The table below lists the outward shift of the neighbours, maximum shift of a host atom and defect formation energy of 10 point defects in crystals that contain niobium. All values were calculated with PET-OMat-S in UPET.

| crystal | crystal structure | defect | mean outward shift of neighbours (Å) | max. shift of a host atom (Å) | defect formation energy (eV) |
|---|---|---|---|---|---|
| NbMoC2 | P-3m1 | Nb-on-Mo antisite, cell of 36 atoms | 0.033 | 0.05 | −0.33 |
| TaNbC2 | P-6m2 | C vacancy (next to 2 Nb and 3 Ta), cell of 47 atoms | 0.023 | 0.08 | 1.60 |
| NbSi2 | P6_222 | Nb vacancy, cell of 26 atoms | −0.049 | 0.15 | 4.11 |
| Nb6BiSb | Pm-3 | Nb vacancy, cell of 31 atoms | 0.004 | 0.11 | 1.77 |
| TiNbMoSi6 | P2 | Mo vacancy, cell of 35 atoms | −0.051 | 0.15 | 3.90 |
| TaNb2Ru9 | P4/mmm | Ru vacancy (site 3 of 4), cell of 23 atoms | −0.031 | 0.08 | 2.16 |
| Ta2NbSi6 | C222 | Nb-on-Ta antisite, cell of 36 atoms | −0.002 | 0.01 | −0.21 |
| NaLiNb2O6 | R3 | Li-on-Nb antisite (site 2 of 2), cell of 40 atoms | 0.298 | 0.67 | 10.95 |
| Nb2SnC | P6_3/mmc | Sn vacancy, cell of 31 atoms | −0.009 | 0.05 | 1.64 |
| Ta6NbCu2Ru5 | Pm | Ru vacancy (site 1 of 5), cell of 27 atoms | −0.034 | 0.52 | 2.32 |

As a rule, crystals with a larger maximum shift of a host atom also have a higher defect formation energy, though the tendency is not strict. One exception is the Ru vacancy in Ta6NbCu2Ru5. Its maximum shift of a host atom is larger than that of the Nb vacancy in NbSi2 (0.52 Å against 0.15 Å), yet its defect formation energy is lower (2.32 eV against 4.11 eV). The largest maximum shift of a host atom in the table belongs to the Li-on-Nb antisite in NaLiNb2O6 (0.67 Å). The smallest maximum shift of a host atom belongs to the Nb-on-Ta antisite in Ta2NbSi6 (0.01 Å).